Calculations with WC in GPAW give the band gaps of the 7 crystals of space group C2/m shown in the table. The geometries used here come from an earlier relaxation with HSE06. The mean atomic mass is not a result of the calculations. It follows directly from the chemical formula.

| crystal | mean atomic mass (u) | band gap (eV) |
|---|---|---|
| Y2ScCu3O6 | 42.5 | 2.51 |
| YSc2Cu3O6 | 38.8 | 2.35 |
| In2Ge2O7 | 44.3 | 2.07 |
| Mg5CdS6 | 35.5 | 1.98 |
| CdPb5S6 | 111.7 | 0.81 |
| CdSn5S6 | 74.9 | 0.19 |
| Si | 28.1 | 0.19 |

For the 3 entries that contain oxygen, the band gap averages 2.31 eV. For all other entries it averages 0.79 eV. Within this set, the mean atomic mass does not follow the band gap in any clear way.